Calculated volume per atom and lattice parameter c of crystals of space group Pmm2 that contain silver

In the table, 9 crystals of space group Pmm2 that contain silver are given with their volume per atom and lattice parameter c, which were obtained from AM05 calculations in SIESTA.

```
crystal    volume per atom (Å³)   c (Å)
In2Cu3Ag3                 16.05  4.9136
Al2Cu3Ag3                 14.31  4.7691
Cu3Ag3Bi2                 18.25  5.6875
AlAgTeS                   26.08  6.1441
Cu3Ag3Sn2                 16.36  4.9911
Ag3Pd3Sn2                 16.86  4.9687
YAgTeS                    24.85  4.4986
ScAgTeS                   22.63  4.4654
Ni3Ag3Sn2                 15.48  4.8615
```

Among the listed crystals, the lattice parameter c is largest for AlAgTeS, at 6.1441 Å, and smallest for ScAgTeS, at 4.4654 Å. In this table, volume per atom and lattice parameter c do not appear to be related in any clear way.